This section reports the volume per atom and density of 7 elemental crystals. The values were calculated with VASP, using LDA.

```
crystal  structure  volume per atom (Å³)  density (g/cm³)
B           P4/mmm                   8.2             2.19
Al           Pm-3m                  19.3             2.32
Si        P6_3/mmc                  19.7             2.37
Y         P6_3/mmc                  29.9             4.94
V            Pm-3n                  12.8             6.59
Ni             bcc                  10.0             9.72
Pd          P6/mmm                  14.5            12.20
```

Of the crystals listed, Pd has the highest density, 12.20 g/cm³, and B has the lowest density, 2.19 g/cm³. Within this set, the density cannot be inferred from the volume per atom in any clear way. The density is given by the mean atomic mass divided by the volume per atom. With the mass in u and the volume in Å³, the quotient is multiplied by 1.6605 to obtain g/cm³.